Density of states near the Fermi level, net spin moment per atom and work function in a set of films with (100) faces

The density of states near the Fermi level, net spin moment per atom and work function tabulated here were calculated for 6 films with (100) faces. The calculations used revPBE and were run in SIESTA. The crystal structures were relaxed beforehand with PBE, a different method from the one used for the values here.

```
crystal	crystal structure	film	DOS within 0.2 eV of the Fermi level (states/eV per atom)	net moment per atom (μB)	work function (eV)
CaCo2P2(100)	I4/mmm	7.7 Å	0.548	0.0	3.69
TiNbO4(100)	I-4m2	5.9 Å	0.339	0.0	3.54
Fe7Os2C3(100)	–	8 Å, Os at the surface	0.944	1.3	4.73
Fe7Ru2C3(100)	–	8 Å, Ru at the surface	0.862	1.4	3.78
Fe7Co2C3(100)	–	8 Å, Co at the surface	0.866	1.5	3.72
Fe3C(100)	–	8 Å, Fe at the surface	0.861	1.6	3.54
```

As a rule, though not without exceptions, the crystals with a higher density of states near the Fermi level are also those with a larger work function. One departure from the trend involves Fe7Co2C3(100) and Fe7Ru2C3(100). The density of states near the Fermi level is 0.866 states/eV per atom for Fe7Co2C3(100) and 0.862 states/eV per atom for Fe7Ru2C3(100), whereas the work function is 3.72 eV and 3.78 eV respectively, so the work function of Fe7Co2C3(100) is smaller despite its higher density of states near the Fermi level.